**Crystals that contain niobium: effective electron mass and band gap**

For this part of the report, 6 crystals that contain niobium were calculated with PBE in CP2K 2026.2, and their effective electron mass and band gap are given in the table. All crystals had first been relaxed with PBEsol, and these structures were then used for the calculations. The column with the mean atomic mass was added from the formulas and was not an output of the calculations.

```
crystal                electron mass (mₑ)  band gap (eV)  mean atomic mass (u)
NbCoPb (half-Heusler)                 1.4           0.95                119.68
Nb2Sn2Pb4O13 (Imm2)                   0.3           1.40                 69.52
Sr2NbBiO6 (Pmm2)                      1.8           1.28                 57.31
Sr2NbSbO6 (Amm2)                      1.8           2.67                 48.59
K3TaNbSbO9 (Amm2)                     0.5           2.15                 43.79
YNbO4 (P4/nbm)                        3.6           3.64                 40.97
```

Of all the crystals in the table, YNbO4 had the largest band gap (3.64 eV), and NbCoPb had the smallest band gap (0.95 eV). Crystals with a larger band gap tended to have a lower mean atomic mass. The trend was broken by Nb2Sn2Pb4O13 and Sr2NbBiO6: although the band gap of Nb2Sn2Pb4O13 (1.40 eV) was larger than that of Sr2NbBiO6 (1.28 eV), its mean atomic mass (69.52 u) was higher than that of Sr2NbBiO6 (57.31 u). These calculations did not show whether all of these crystals can actually be made, and some of them exist only on paper.